I have now computed formation energy and density for 16 crystals that contain nitrogen with PBE, running GPAW, and the results are collected in the following table. The column of mean atomic mass is derived from the formula of each crystal rather than calculated.

| crystal | formation energy (eV/atom) | mean atomic mass (u) | density (g/cm³) |
|---|---|---|---|
| Al4PN3 (P-43m) | -0.8863 | 22.62 | 2.91 |
| AlB5N6 (P3m1) | -0.9603 | 13.76 | 3.40 |
| RbScNiN2 (P-4m2) | -0.4798 | 43.43 | 3.85 |
| Al5InN6 (P3m1) | -1.0367 | 27.81 | 4.01 |
| YN (zinc blende) | -1.4658 | 51.46 | 4.68 |
| CdGeN2 (P2_1/c) | 0.1350 | 53.26 | 6.12 |
| La2AsN (P4/mmm) | -1.0512 | 91.69 | 6.15 |
| Zr2SN (P4/mmm) | -1.2615 | 57.13 | 6.34 |
| Fe8CN (Fm-3m) | 0.0620 | 47.28 | 7.11 |
| Nb3AlN4 (Pm-3m) | -0.8330 | 45.22 | 7.19 |
| HfTiCN (C2/m) | -1.3267 | 63.09 | 9.38 |
| ZrHf2CN2 (Imm2) | -1.5203 | 81.37 | 11.10 |
| TaNbN2 (Cm) | -1.1532 | 75.47 | 11.49 |
| TaVN (P4/nmm) | -0.8490 | 81.97 | 11.60 |
| WMoN2 (P-6m2) | -0.2207 | 76.95 | 12.64 |
| HfWCN (P4/mmm) | -0.6456 | 97.09 | 14.45 |

I find the highest formation energy for CdGeN2, at 0.1350 eV/atom, and the lowest formation energy for ZrHf2CN2, at -1.5203 eV/atom. In this table, the mean atomic mass and the formation energy show no clear connection. I compared TaNbN2 and WMoN2, whose mean atomic mass is almost the same at 75.47 u and 76.95 u. Their formation energy, however, is clearly different, -1.1532 eV/atom for the first and -0.2207 eV/atom for the second.